**Computed mean nearest-neighbour distance and isotopically pure lattice thermal conductivity at 300 K of crystals that contain magnesium**

We look at 15 crystals that contain magnesium in this table. The mean nearest-neighbour distance and isotopically pure lattice thermal conductivity at 300 K were calculated with PET-MAD-S 1.6+D3(BJ), using UPET. Mean atomic mass comes straight from the chemical formula, not from the calculations.

| crystal | mean atomic mass (u) | mean nearest-neighbour distance (Å) | lattice thermal conductivity at 300 K, single isotopes (W/(m K)) |
|---|---|---|---|
| MgO (rock salt) | 20 | 2.09 | 73 |
| Mg3ZnO4 (Pm-3m) | 25 | 2.10 | 25 |
| MgZnO2 (P4/mmm) | 30 | 2.11 | 20 |
| MgCO3 (R-3c) | 17 | 1.44 | 19 |
| MgS (P4_2/mnm) | 28 | 2.42 | 18 |
| MgZn3O4 (Pm-3m) | 36 | 2.12 | 17 |
| MgTe (zinc blende) | 76 | 2.78 | 16 |
| Mg3Te2S (I-4m2) | 60 | 2.63 | 11 |
| MgTe (R3m) | 76 | 2.78 | 11 |
| KMgF3 (cubic perovskite) | 24 | 2.14 | 8 |
| MgTe (rock salt) | 76 | 2.95 | 7 |
| RbMgF3 (cubic perovskite) | 33 | 2.19 | 6 |
| MgTe (P4_2/mnm) | 76 | 2.76 | 5 |
| MgCdTe2 (P3m1) | 98 | 2.79 | 5 |
| CsMgF3 (cubic perovskite) | 43 | 2.26 | 4 |

MgO has the highest isotopically pure lattice thermal conductivity at 300 K in the table, at 73 W/(m K). CsMgF3 has the lowest isotopically pure lattice thermal conductivity at 300 K, at 4 W/(m K). Crystals with a higher isotopically pure lattice thermal conductivity at 300 K tend to have a smaller mean nearest-neighbour distance.

Compare MgTe (zinc blende) with RbMgF3. The isotopically pure lattice thermal conductivity at 300 K is 16 W/(m K) for MgTe (zinc blende) and 6 W/(m K) for RbMgF3. By the tendency, you would expect the opposite of what we find: the mean nearest-neighbour distance of MgTe (zinc blende) is larger, 2.78 Å against 2.19 Å. MgTe (R3m) and CsMgF3 are another exception. MgTe (R3m) has the higher isotopically pure lattice thermal conductivity at 300 K (11 W/(m K) against 4 W/(m K)). Yet its mean nearest-neighbour distance is larger: 2.78 Å against 2.26 Å. In the series KMgF3 8 W/(m K), RbMgF3 6 W/(m K), CsMgF3 4 W/(m K), one element moves down its group. The isotopically pure lattice thermal conductivity at 300 K goes down every time.